# Density, minimum optical phonon frequency, lattice parameter a and formation energy for a set of crystals of space group P3m1 that contain sulfur

In the following table, 8 crystals of space group P3m1 that contain sulfur are compared by their density, minimum optical phonon frequency, lattice parameter a and formation energy, each value calculated with LDA in the unnamed plane-wave code.

| crystal | density (g/cm³) | min. optical phonon at Γ (cm⁻¹) | a (Å) | formation energy (eV/atom) |
|---|---|---|---|---|
| Mg6TeSe3S2 | 3.16 | 27 | 4.16 | -1.2454 |
| Mg8Te2Se3S3 | 3.19 | 21 | 4.17 | -1.2125 |
| Zn6TeSe3S2 | 5.31 | 31 | 3.92 | -0.6589 |
| Zn8Te2Se3S3 | 5.32 | 25 | 3.94 | -0.6353 |
| LiFeSeS | 4.23 | 84 | 3.51 | -0.5687 |
| Cd6TeSe3S2 | 5.68 | 20 | 4.23 | -0.5402 |
| Hg6TeSe3S2 | 8.19 | 15 | 4.27 | -0.1836 |
| Hg8Te2Se3S3 | 8.17 | 11 | 4.28 | -0.1770 |

In most cases, a crystal with a larger lattice parameter a has a lower minimum optical phonon frequency. Against this trend, Mg6TeSe3S2 has a larger lattice parameter a than Zn8Te2Se3S3 (4.16 Å and 3.94 Å), but a minimum optical phonon frequency that is higher, 27 cm⁻¹ as opposed to 25 cm⁻¹. LiFeSeS has the highest minimum optical phonon frequency in the table, 84 cm⁻¹, and Hg8Te2Se3S3 the lowest minimum optical phonon frequency, 11 cm⁻¹.